Calculated volume per atom, formation energy and density for crystals that contain ruthenium

This table covers 9 crystals that contain ruthenium and gives volume per atom, formation energy and density for each. The values come from MACE-MPA-0 calculations run in MACE.

```
crystal              volume per atom (Å³)  formation energy (eV/atom)  density (g/cm³)
NiCu3Ru2 (P-3m1)                    12.61                       0.164             9.91
RuW3 (Pm-3n)                        15.10                       0.067            17.94
Ba3CaRu2O9 (P-3m1)                  14.54                      -2.203             6.08
Co2NiRuGe4 (Pm)                     13.94                      -0.235             8.46
RuGe (P6_3/mmc)                     18.65                       0.199             7.73
PtRu3 (P-6m2)                       14.26                       0.041            14.50
Ta4Ru2N3 (C2/m)                     12.70                      -0.630            14.06
RuPC (Pmm2)                         11.34                       0.400             7.03
La2Fe3Ru3Si4 (P2/m)                 16.14                      -0.549             7.38
```

No clear link between volume per atom and formation energy appears here. The volume per atom of Ba3CaRu2O9 is 14.54 Å³, that of PtRu3 is 14.26 Å³, nearly the same. The formation energy is -2.203 eV/atom for Ba3CaRu2O9 but 0.041 eV/atom for PtRu3. At the top for formation energy stands RuPC, with 0.400 eV/atom. At the bottom stands Ba3CaRu2O9, with -2.203 eV/atom.